# Calculated defect formation energy and maximum shift of a host atom of point defects in crystals that contain tantalum

We calculated the defect formation energy and maximum shift of a host atom of 11 point defects in crystals that contain tantalum with PET-MAD-S 1.6, using UPET, and list them in the following table.

<table>
<tr><th>crystal</th><th>crystal structure</th><th>defect</th><th>defect formation energy (eV)</th><th>max. shift of a host atom (Å)</th></tr>
<tr><td>Ta2Si</td><td>I4/mcm</td><td>Ta-on-Si antisite, cell of 24 atoms</td><td>2.2</td><td>0.065</td></tr>
<tr><td>Ta8C5</td><td>R-3m</td><td>Ta vacancy (3-fold site), cell of 25 atoms</td><td>4.0</td><td>0.085</td></tr>
<tr><td>TaCoSb</td><td>half-Heusler</td><td>Ta interstitial, cell of 25 atoms</td><td>3.2</td><td>2.793</td></tr>
<tr><td>TaNbAl6</td><td>C2/m</td><td>Ta-on-Al antisite (next to 8 Al, 2 Nb and 2 Ta), cell of 24 atoms</td><td>1.1</td><td>0.076</td></tr>
<tr><td>TaNbSe2S2</td><td>–</td><td>Se-on-S antisite, sheet, cell of 36 atoms</td><td>0.4</td><td>0.170</td></tr>
<tr><td>Hf2TaC3</td><td>P-3m1</td><td>C vacancy (next to 6 Hf), cell of 23 atoms</td><td>1.8</td><td>0.071</td></tr>
<tr><td>TiTaNbN3</td><td>Pmm2</td><td>Ta vacancy, cell of 23 atoms</td><td>4.2</td><td>0.145</td></tr>
<tr><td>Zr2TaC3</td><td>P-3m1</td><td>C vacancy (next to 3 Ta and 3 Zr), cell of 23 atoms</td><td>1.4</td><td>0.106</td></tr>
<tr><td>TaSiC2</td><td>P6_3mc</td><td>Si interstitial, cell of 33 atoms</td><td>4.1</td><td>0.293</td></tr>
<tr><td>Ti2TaNbRu4</td><td>R-3m</td><td>Ru-on-Ta antisite, cell of 32 atoms</td><td>1.3</td><td>0.179</td></tr>
<tr><td>Ta2O5</td><td>Cm</td><td>Ta interstitial, cell of 43 atoms</td><td>2.4</td><td>1.114</td></tr>
</table>

The table shows no clear relation between maximum shift of a host atom and defect formation energy. The Ta vacancy in TiTaNbN3 has the highest defect formation energy (4.2 eV) and the Se-on-S antisite in TaNbSe2S2 the lowest defect formation energy (0.4 eV).